We calculated the formation energy, mean nearest-neighbour distance and density of 8 crystals that contain niobium with r2SCAN, using the unnamed plane-wave code, and the results are collected in the following table. The mean atomic mass is not a calculated quantity but follows directly from the chemical formula.

```
crystal    structure  formation energy (eV/atom)  mean atomic mass (u)  mean nearest-neighbour distance (Å)  density (g/cm³)
Sr2HfNbO6     P4/mmm                     -3.3202                    54                                 2.20              6.6
LaNbO4         P-4m2                     -3.0495                    49                                 2.15              6.5
NbO2            Pa-3                     -2.5526                    42                                 2.06              6.4
TaNbAg2O6        R-3                     -2.1510                    59                                 2.08              8.0
LiNbSe3          R3c                     -0.9210                    67                                 2.47              5.0
Nb4Ru2CN       P-3m1                     -0.5152                    75                                 2.32              9.1
Nb3W          P4/mmm                     -0.0177                   116                                 2.83             11.1
NbWSi2C4        P3m1                      0.0454                    48                                 1.94              6.7
```

The mean nearest-neighbour distance is largest for Nb3W (2.83 Å) and smallest for NbWSi2C4 (1.94 Å). The mean atomic mass tends to be higher where the mean nearest-neighbour distance is larger, although the trend is not strict. One departure from the trend involves Sr2HfNbO6 and TaNbAg2O6: Sr2HfNbO6 has the larger mean nearest-neighbour distance of the two (2.20 Å versus 2.08 Å) but the lower mean atomic mass (54 u versus 59 u).